# Calculated isotopically pure lattice thermal conductivity at 300 K and band gap of crystals of space group P-43m

Below are the isotopically pure lattice thermal conductivity at 300 K and band gap of 7 crystals of space group P-43m, each obtained from a PBEsol calculation in VASP.

| crystal | lattice thermal conductivity at 300 K, single isotopes (W/(m K)) | band gap (eV) |
|---|---|---|
| Be3CdSe4 | 15 | 2.623 |
| Ga4BiAs3 | 13 | 0.000 |
| Al4Sb3P | 28 | 0.793 |
| Be4TeSe3 | 88 | 1.857 |
| Ga3AlAs4 | 30 | 0.745 |
| BeCd3Se4 | 6 | 1.111 |
| Zn4TeS3 | 16 | 1.180 |

Of all entries, Be3CdSe4 shows the largest band gap (2.623 eV) and Ga4BiAs3 the smallest band gap (0.000 eV). The isotopically pure lattice thermal conductivity at 300 K and the band gap show no consistent connection here. The mean band gap is 1.864 eV among the 3 crystals that contain selenium and 0.679 eV among the others.